This table lists the densities of 8 crystals that contain sulfur, calculated with PBE+rVV10 in VASP 6.6.1. The mean atomic mass is taken from the formula rather than from the calculations.

```
crystal,structure,mean atomic mass (u),density (g/cm³)
ZnS,wurtzite,48.7,4.1
CdS,wurtzite,72.2,4.7
HfS2,CdI2 type,80.9,5.9
TaS2,CdI2 type,81.7,6.9
TaS2,P6_3/mmc,81.7,6.9
HgS,zinc blende,116.3,7.3
PtS2,CdI2 type,86.4,7.5
TmS,rock salt,100.5,7.9
```

There is a general tendency here: the mean atomic mass is mostly higher where the density is higher. PtS2 and HgS go against the trend. With 7.5 g/cm³ against 7.3 g/cm³, PtS2 has the higher density, yet its mean atomic mass of 86.4 u is lower than the 116.3 u of HgS. The volume per atom explains why HgS is less dense than PtS2 despite its heavier atoms: 26.5 Å³ for HgS against 19.1 Å³ for PtS2. With density equal to mean atomic mass over volume per atom, the extra room wins out over the higher mass. TmS comes out on top for density with 7.9 g/cm³, while ZnS sits at the bottom with 4.1 g/cm³.